The table lists mean nearest-neighbour distance and density for 11 crystals of space group R3 that contain oxygen, calculated at the PET-OMat-S level with UPET. The mean atomic mass is not a calculated result but follows from the formula.

```
crystal    mean nearest-neighbour distance (Å)  density (g/cm³)  mean atomic mass (u)
MnCoSn2O6                                2.078            6.197                  44.7
LaYCr2O6                                 2.069            5.932                  42.8
TiRu2BiO6                                2.037            7.663                  55.5
Sc3GaO6                                  2.029            4.343                  30.1
V3CrO6                                   2.019            4.694                  30.1
YGa3O6                                   1.986            5.884                  39.4
GaFe3O6                                  1.977            5.285                  33.3
Ti2ZnNiO6                                1.917            4.981                  31.6
NaFeAs2O6                                1.876            4.187                  32.5
Mg2TiSiO6                                1.867            3.825                  22.1
V2InTlO6                                 1.804            3.380                  51.7
```

A larger mean nearest-neighbour distance tends to go with a higher density. Counter to this, the density of Sc3GaO6 (4.343 g/cm³) is lower than that of GaFe3O6 (5.285 g/cm³), although Sc3GaO6 has the larger mean nearest-neighbour distance (2.029 Å against 1.977 Å). Such calculations do not show whether all of these crystals can be made, and some exist only on paper.